None of the numbers below were measured. The band gaps of these 11 crystals that contain oxygen were calculated with WC in SIESTA. Before these calculations, the structures had been relaxed with PBE. The mean atomic mass is simply worked out from the formula, not calculated like the other properties.

```
crystal,structure,mean atomic mass (u),band gap (eV)
ZnPt3S4O2,Amm2,81,0.00
MgPtO2,R-3m,63,0.00
InCu3O2,P2,56,0.00
LiSn2BiO6,P4/mmm,55,1.24
Ba2InPO6,P4/mmm,52,0.17
LaFeO3,R-3c,49,0.00
ZrNbO4,P4/nbm,41,0.00
BaCaTi2O6,P4mm,37,1.56
ZrTiO4,Pmc2_1,34,2.81
MgGa2O4,spinel,33,2.98
Al2O3,R-3c,20,5.79
```

Look down the table and a trend appears: crystals whose mean atomic mass is higher usually have a band gap that is smaller. The trend does not hold for LiSn2BiO6 and ZrNbO4. With 55 u against 41 u, LiSn2BiO6 is the one whose mean atomic mass is higher, but its band gap is larger (1.24 eV against 0.00 eV).